# Calculated minimum direct gap and lattice parameter a of crystals with the cubic perovskite structure that contain oxygen

We compute the minimum direct gap and lattice parameter a of 7 crystals with the cubic perovskite structure that contain oxygen with SCAN, using GPAW, and collect the results in the table below. The mean atomic mass column reflects the composition only and is not a result of the calculations.

| crystal | mean atomic mass (u) | minimum direct gap (eV) | a (Å) |
|---|---|---|---|
| KNbO3 | 36.0 | 2.74 | 3.98 |
| SrTiO3 | 36.7 | 2.68 | 3.91 |
| LaAlO3 | 42.8 | 4.12 | 3.79 |
| KTaO3 | 53.6 | 3.24 | 3.98 |
| HfGeO3 | 59.8 | 2.10 | 4.07 |
| HfSnO3 | 69.0 | 2.12 | 4.11 |
| HfPbO3 | 86.7 | 2.78 | 4.12 |

A larger lattice parameter a mostly goes with a higher mean atomic mass in this set. KNbO3 and LaAlO3 illustrate a departure: the lattice parameter a is 3.98 Å for KNbO3 and 3.79 Å for LaAlO3, but the mean atomic mass of KNbO3 (36.0 u) is lower than that of LaAlO3 (42.8 u). The largest lattice parameter a belongs to HfPbO3 (4.12 Å) and the smallest lattice parameter a to LaAlO3 (3.79 Å). We split the table into the 3 crystals that contain hafnium and the others. Their mean lattice parameter a is 4.10 Å and 3.92 Å, respectively.